**Longitudinal speed of sound, bulk modulus, Poisson's ratio and Debye temperature for crystals of space group Cmcm that contain antimony**

This table holds calculated longitudinal speed of sound, bulk modulus, Poisson's ratio and Debye temperature for 7 crystals of space group Cmcm that contain antimony. The method is PBEsol, and the program is VASP.

```
crystal	longitudinal speed of sound (km/s)	bulk modulus (GPa)	Poisson's ratio	elastic Debye temperature (K)
AlSb	4.254	56.3	0.28	275.85
SnSbClO2	4.128	61.0	0.30	284.64
K2AuSb	2.471	19.0	0.30	137.25
TaSbO5	6.849	205.5	0.33	477.17
Al3Sb2As	4.419	70.9	0.36	251.00
InSb	3.227	46.9	0.30	190.84
Al3SbAs2	4.929	79.2	0.33	307.60
```

By and large, the crystals with the higher bulk modulus are also those with the higher longitudinal speed of sound. SnSbClO2 and AlSb break the pattern. The bulk modulus of SnSbClO2 is higher (61.0 GPa against 56.3 GPa), but its longitudinal speed of sound is lower (4.128 km/s against 4.254 km/s). Of all entries, TaSbO5 has the highest longitudinal speed of sound (6.849 km/s) and K2AuSb the lowest (2.471 km/s).